Films with (0001) faces, with calculated minimum direct gap, electron affinity and ionisation energy

Listed below are 9 films with (0001) faces together with their minimum direct gap, electron affinity and ionisation energy. The values come from LDA calculations performed in SIESTA 5.4.2. Before these calculations, all structures were relaxed with PBEsol.

| crystal | crystal structure | film | minimum direct gap (eV) | electron affinity (eV) | ionisation energy (eV) |
|---|---|---|---|---|---|
| SiO2(0001) | P3_121 | 9.1 Å | 3.7 | 4.98 | 8.7 |
| Ga2O3(0001) | R-3c | 9.0 Å | 2.9 | 4.40 | 7.2 |
| Si7S2O12(0001) | – | 13 Å, S at the surface | 2.8 | 4.29 | 7.1 |
| TiZnO3(0001) | R-3 | 9.2 Å | 3.3 | 3.50 | 6.7 |
| ScInO3(0001) | R-3 | 19.2 Å | 3.0 | 3.55 | 6.6 |
| Ge3N4(0001) | – | 8 Å, N at the surface | 0.7 | 5.43 | 6.1 |
| Ge15As2N18(0001) | – | 8 Å, As at the surface | 0.9 | 4.85 | 5.7 |
| GaInO3(0001) | R-3 | 4.7 Å | 1.5 | 4.25 | 5.6 |
| Ge15Sb2N18(0001) | – | 8 Å, Sb at the surface | 0.7 | 4.49 | 5.2 |

For the 3 entries that contain germanium, the minimum direct gap averages 0.8 eV. The corresponding mean for the other entries is 2.9 eV. In general, the ionisation energy rises with the minimum direct gap, though not in every case. TiZnO3(0001) and Ga2O3(0001) run counter to this tendency. TiZnO3(0001) has the larger minimum direct gap of the two, 3.3 eV against 2.9 eV, but a lower ionisation energy, 6.7 eV against 7.2 eV.